## Sheets that contain iodine: ionisation energy, electron affinity and band gap

The data cover 7 sheets that contain iodine. Their ionisation energy, electron affinity and band gap were computed in GPAW 26.7.0 at the HSE06@PBE level. A prior relaxation with rev-vdW-DF2 provided the structures for these calculations.

```
crystal,form,ionisation energy (eV),electron affinity (eV),band gap (eV)
InI,3 layers,5.0,3.0,2.0
GeSnPI,single layer,5.4,3.9,1.5
TlI,2 layers,5.5,2.6,2.9
LiAgReI6,single layer,6.4,4.6,1.8
TlAuI4,single layer,6.4,5.1,1.4
PbI2,3 layers,6.6,3.6,3.0
PbIF,2 layers,6.9,4.1,2.8
```

Among these crystals, the electron affinity is largest for TlAuI4 (5.1 eV). It is smallest for TlI (2.6 eV). In most cases, the crystal with the larger band gap has the smaller electron affinity. Some pairs break this pattern. LiAgReI6 and GeSnPI form an exception. The band gap of LiAgReI6 is 1.8 eV, against 1.5 eV for GeSnPI. The electron affinity of LiAgReI6 is 4.6 eV, which is larger than the 3.9 eV of GeSnPI.